# Calculated bulk modulus, longitudinal speed of sound and shear modulus for crystals that contain oxygen

Listed here are 18 crystals that contain oxygen with their bulk modulus, longitudinal speed of sound and shear modulus. These are calculated values, obtained with SevenNet-0 in SevenNet 0.13.0, not measurements.

| crystal | structure | bulk modulus (GPa) | longitudinal speed of sound (km/s) | shear modulus (GPa) |
|---|---|---|---|---|
| KHf2BiO6 | Amm2 | 132.72 | 5.168 | 61.91 |
| CaHgSO | P6_3mc | 68.25 | 4.254 | 28.06 |
| Mg3Zn2CdO6 | Pm | 113.13 | 6.140 | 38.55 |
| MgZn6CdO8 | Cm | 124.89 | 5.730 | 36.42 |
| MgCuO2 | Pm | 98.59 | 5.493 | 15.58 |
| SrCaPt3O8 | R3m | 122.76 | 4.802 | 38.87 |
| Ti2N2O | Cmc2_1 | 42.99 | 5.162 | 24.03 |
| ScTaO4 | Cmmm | 178.28 | 6.611 | 81.04 |
| TiNbV2O8 | Immm | 222.47 | 8.047 | 59.12 |
| Zr3HfO8 | R-3m | 228.80 | 7.074 | 96.10 |
| GdY3Ga4O12 | Pm | 170.33 | 6.397 | 71.15 |
| NaLaHf2O6 | P4/mmm | 170.73 | 6.127 | 79.40 |
| Na2TaSbO6 | P2_1/c | 124.85 | 6.293 | 90.07 |
| MgHfCdGeO6 | R3 | 169.50 | 6.244 | 79.11 |
| CaLi2MgP2O8 | P-3 | 86.03 | 6.823 | 38.86 |
| Y3ScZrHfO10 | Cm | 143.34 | 6.457 | 48.40 |
| Ba2CoCuO6 | P-3m1 | 69.08 | 4.066 | 20.78 |
| LuYSc2O6 | R3 | 127.84 | 6.300 | 67.39 |

Broadly, the shear modulus follows the bulk modulus: a higher bulk modulus mostly goes with a higher shear modulus. Compare TiNbV2O8 with Na2TaSbO6: the bulk modulus of TiNbV2O8 is higher (222.47 GPa against 124.85 GPa), while its shear modulus is lower (59.12 GPa against 90.07 GPa). This runs against the tendency. For the 5 crystals that contain hafnium, the mean bulk modulus comes to 169.02 GPa. The remaining crystals give a mean of 119.19 GPa. The bulk modulus hardly differs between SrCaPt3O8 and Na2TaSbO6, at 122.76 GPa and 124.85 GPa. Their shear moduli, 38.87 GPa and 90.07 GPa, differ clearly.